We calculated the formation energy, density and volume per atom of 9 crystals of space group C2/m. The method was PBEsol. The calculations ran in VASP. The mean atomic mass is not a result of the calculations. It follows from the formula.

```json
[
  {"crystal": "BaHgPb", "formation energy (eV/atom)": -0.58, "density (g/cm³)": 9.5, "volume per atom (Å³)": 31.909, "mean atomic mass (u)": 181.7},
  {"crystal": "GaPb", "formation energy (eV/atom)": 0.06, "density (g/cm³)": 9.5, "volume per atom (Å³)": 24.087, "mean atomic mass (u)": 138.5},
  {"crystal": "Li2IrS3", "formation energy (eV/atom)": -0.34, "density (g/cm³)": 4.0, "volume per atom (Å³)": 20.839, "mean atomic mass (u)": 50.4},
  {"crystal": "Zr2V2ReW", "formation energy (eV/atom)": -0.24, "density (g/cm³)": 10.8, "volume per atom (Å³)": 16.798, "mean atomic mass (u)": 109.1},
  {"crystal": "Ti3Mo5", "formation energy (eV/atom)": -0.10, "density (g/cm³)": 8.4, "volume per atom (Å³)": 15.355, "mean atomic mass (u)": 77.9},
  {"crystal": "Co5NiIr2", "formation energy (eV/atom)": 0.04, "density (g/cm³)": 13.3, "volume per atom (Å³)": 11.474, "mean atomic mass (u)": 92.2},
  {"crystal": "Hf2Ti2VN5", "formation energy (eV/atom)": -1.79, "density (g/cm³)": 9.5, "volume per atom (Å³)": 10.078, "mean atomic mass (u)": 57.4},
  {"crystal": "TaMo5N6", "formation energy (eV/atom)": -0.73, "density (g/cm³)": 10.4, "volume per atom (Å³)": 9.943, "mean atomic mass (u)": 62.1},
  {"crystal": "FeNiO2", "formation energy (eV/atom)": -0.79, "density (g/cm³)": 6.7, "volume per atom (Å³)": 9.075, "mean atomic mass (u)": 36.6}
]
```

The volume per atom ranges from 9.075 Å³ for FeNiO2 to 31.909 Å³ for BaHgPb. Crystals with a higher mean atomic mass mostly have a larger volume per atom as well. The tendency does not hold for Co5NiIr2 and Li2IrS3. The mean atomic mass of Co5NiIr2 is 92.2 u, that of Li2IrS3 is 50.4 u. The volume per atom of Co5NiIr2 is 11.474 Å³, that of Li2IrS3 is 20.839 Å³, so it is smaller for Co5NiIr2.